The table lists the mean nearest-neighbour distance, formation energy and density of 13 crystals that contain arsenic, calculated with LDA in VASP 6.6.1. No calculation is involved in the mean atomic mass. It is fixed by the formula.

```json
[
  {"crystal": "As4Te3S3 (Immm)", "mean atomic mass (u)": 77.87, "mean nearest-neighbour distance (Å)": 2.70, "formation energy (eV/atom)": 0.10, "density (g/cm³)": 5.94},
  {"crystal": "B4AsN3 (P-6m2)", "mean atomic mass (u)": 20.02, "mean nearest-neighbour distance (Å)": 1.61, "formation energy (eV/atom)": 0.07, "density (g/cm³)": 3.02},
  {"crystal": "AlGa2Sb4As (P-4m2)", "mean atomic mass (u)": 91.05, "mean nearest-neighbour distance (Å)": 2.65, "formation energy (eV/atom)": 0.06, "density (g/cm³)": 5.14},
  {"crystal": "TaGaCd2As4 (Pmm2)", "mean atomic mass (u)": 96.90, "mean nearest-neighbour distance (Å)": 2.47, "formation energy (eV/atom)": 0.04, "density (g/cm³)": 6.45},
  {"crystal": "NiCu3As2 (P-4m2)", "mean atomic mass (u)": 66.53, "mean nearest-neighbour distance (Å)": 2.41, "formation energy (eV/atom)": -0.08, "density (g/cm³)": 8.51},
  {"crystal": "Mg3As2P4 (P-43m)", "mean atomic mass (u)": 38.52, "mean nearest-neighbour distance (Å)": 2.49, "formation energy (eV/atom)": -0.11, "density (g/cm³)": 2.94},
  {"crystal": "GaIn7As8 (Pm)", "mean atomic mass (u)": 92.05, "mean nearest-neighbour distance (Å)": 2.57, "formation energy (eV/atom)": -0.21, "density (g/cm³)": 5.70},
  {"crystal": "Al3Ga5SbAs4N3 (P3m1)", "mean atomic mass (u)": 55.81, "mean nearest-neighbour distance (Å)": 2.17, "formation energy (eV/atom)": -0.25, "density (g/cm³)": 5.11},
  {"crystal": "Ga7InAs8 (P3m1)", "mean atomic mass (u)": 75.14, "mean nearest-neighbour distance (Å)": 2.44, "formation energy (eV/atom)": -0.28, "density (g/cm³)": 5.49},
  {"crystal": "Ta2W2Mo2As5P (Cm)", "mean atomic mass (u)": 110.59, "mean nearest-neighbour distance (Å)": 2.51, "formation energy (eV/atom)": -0.36, "density (g/cm³)": 11.61},
  {"crystal": "GaAlAs2 (R3m)", "mean atomic mass (u)": 61.64, "mean nearest-neighbour distance (Å)": 2.44, "formation energy (eV/atom)": -0.39, "density (g/cm³)": 4.59},
  {"crystal": "TaNbWAsP2 (Cm)", "mean atomic mass (u)": 99.09, "mean nearest-neighbour distance (Å)": 2.49, "formation energy (eV/atom)": -0.74, "density (g/cm³)": 10.67},
  {"crystal": "Ag2BiAsO6 (R3)", "mean atomic mass (u)": 59.56, "mean nearest-neighbour distance (Å)": 1.97, "formation energy (eV/atom)": -0.99, "density (g/cm³)": 7.78}
]
```

Across the table, density and mean atomic mass largely rise together. Ag2BiAsO6 has a higher density than AlGa2Sb4As, 7.78 g/cm³ against 5.14 g/cm³, but a lower mean atomic mass, 59.56 u against 91.05 u. This runs against the trend. Volume per atom: 29.4 Å³ for AlGa2Sb4As, 12.7 Å³ for Ag2BiAsO6. This difference is large enough that AlGa2Sb4As is less dense even though its atoms are heavier. The highest density belongs to Ta2W2Mo2As5P and the lowest density to Mg3As2P4.